**Tabulated band gaps for crystals of space group I4/m**

Here we turn to 10 crystals of space group I4/m. Their band gaps, as listed in the table, come from calculations with PBEsol performed in CP2K. Geometries were taken from an earlier relaxation with PBE. Strictly speaking, the mean atomic mass is not an outcome of the calculations but a consequence of the composition given by the formula.

```
crystal,mean atomic mass (u),band gap (eV)
Nb4N5,49.1,0.000
HfTi4N5,44.0,0.000
Sr2NiWO6,51.4,0.990
Sr2TiSnO6,43.8,2.781
Sr2HfRuO6,55.1,0.000
Sr2TiRuO6,42.0,0.000
Sr2ZrHfO6,54.1,3.757
PbTiO3,60.6,2.359
Sr2ZrRuO6,46.4,0.000
Sr2ZrTiO6,41.0,2.597
```

Similar as they are in mean atomic mass (44.0 u for HfTi4N5, 43.8 u for Sr2TiSnO6), these two crystals are far apart in band gap (0.000 eV and 2.781 eV). No clear relation between mean atomic mass and band gap emerges from this table.